## A table of films that contain selenium with their ionisation energy, electron affinity and minimum direct gap

We list below the ionisation energy, electron affinity and minimum direct gap of 8 films that contain selenium. None of these numbers is measured: all come from HSE06@PBE calculations run in GPAW. Before these calculations, the structures were relaxed with a different method, r2SCAN.

| crystal | crystal structure | film | ionisation energy (eV) | electron affinity (eV) | minimum direct gap (eV) |
|---|---|---|---|---|---|
| Cd2HgSeS2(010) | Cm | 8.3 Å | 6.361 | 4.31 | 2.047 |
| BiSeI(010) | Pnma | 6.3 Å | 6.082 | 3.90 | 2.224 |
| LuAgSe2(001) | P2_12_12_1 | 13.4 Å | 6.447 | 4.15 | 2.295 |
| MgSe(001) | rock salt | 16.3 Å | 5.824 | 3.04 | 3.014 |
| Mg3HgSe2S2(11-20) | P3m1 | 6.2 Å | 6.530 | 3.53 | 3.013 |
| MgHgSe2(11-20) | R3m | 8.6 Å | 6.362 | 4.19 | 2.173 |
| Ge2TeSe(010) | Cm | 12.1 Å | 5.065 | 3.98 | 1.290 |
| Na2Se(110) | antifluorite | 14.5 Å | 5.261 | 2.41 | 2.933 |

- The electron affinity is largest for Cd2HgSeS2(010), at 4.31 eV, and smallest for Na2Se(110), at 2.41 eV.
- On the whole, the minimum direct gap is smaller where the electron affinity is larger, although this is a tendency and not a strict rule.
- MgHgSe2(11-20) and Ge2TeSe(010) go against the tendency. Although the electron affinity of MgHgSe2(11-20) is larger (4.19 eV versus 3.98 eV), its minimum direct gap is larger than that of Ge2TeSe(010) (2.173 eV versus 1.290 eV).